## Computed maximum shift of a host atom and maximum gap near the Fermi level of point defects in crystals that contain potassium

For 16 point defects in crystals that contain potassium, we calculated maximum shift of a host atom and maximum gap near the Fermi level with PBE as implemented in GPAW, and the results are collected below.

```
crystal     crystal structure                                                                            defect  max. shift of a host atom (Å)  max. gap near the Fermi level (eV)
CsK3Cl4                 Pm-3m                                                K-on-Cs antisite, cell of 32 atoms                           0.14                                4.63
K4I3Cl                  Pm-3m                                                  K interstitial, cell of 33 atoms                           1.11                                3.83
K2PtH6                  Fm-3m                                                       K vacancy, cell of 35 atoms                           0.12                                3.79
KNaCl2                   R-3m                                                  O interstitial, cell of 29 atoms                           0.55                                3.33
K2CaC2O6                 R-3m                                                       C vacancy, cell of 32 atoms                           0.72                                3.31
KAgGeF6                 F-43m                                                       K vacancy, cell of 35 atoms                           0.21                                2.82
KCaCO3F                 P-6m2                                                 Ca interstitial, cell of 29 atoms                           2.82                                2.49
KInS2                    R-3m                                                  F interstitial, cell of 29 atoms                           0.35                                1.90
KNa2AuO2                 Pnnm                                                       O vacancy, cell of 23 atoms                           0.36                                1.52
K2PtBr4                P4/mmm             Pt vacancy, +2.4% biaxial strain in the (001) plane, cell of 27 atoms                           0.43                                1.46
KNaTe                    Pnma                                                      Te vacancy, cell of 23 atoms                           0.14                                1.11
K4ZnP2                   R-3m                                        K vacancy (10-fold site), cell of 27 atoms                           0.40                                0.96
KLi2PS4                 I-42m                                                 S-on-P antisite, cell of 32 atoms                           0.10                                0.95
K2Pt4Se3S3                 Cm                                                 Li interstitial, cell of 25 atoms                           0.14                                0.93
K4Li2AsP                 Amm2  K vacancy (site 2 of 2), −3% biaxial strain in the (001) plane, cell of 31 atoms                           0.66                                0.89
K2CuAs                   Cmcm                                               As-on-Cu antisite, cell of 32 atoms                           0.41                                0.51
```

For these crystals, the maximum gap near the Fermi level does not follow the maximum shift of a host atom in any consistent way. Averaged over the 3 crystals that contain oxygen, the maximum shift of a host atom is 1.30 Å, compared with 0.37 Å for the rest. For the maximum shift of a host atom, the extremes are the Ca interstitial in KCaCO3F (2.82 Å) and the S-on-P antisite in KLi2PS4 (0.10 Å).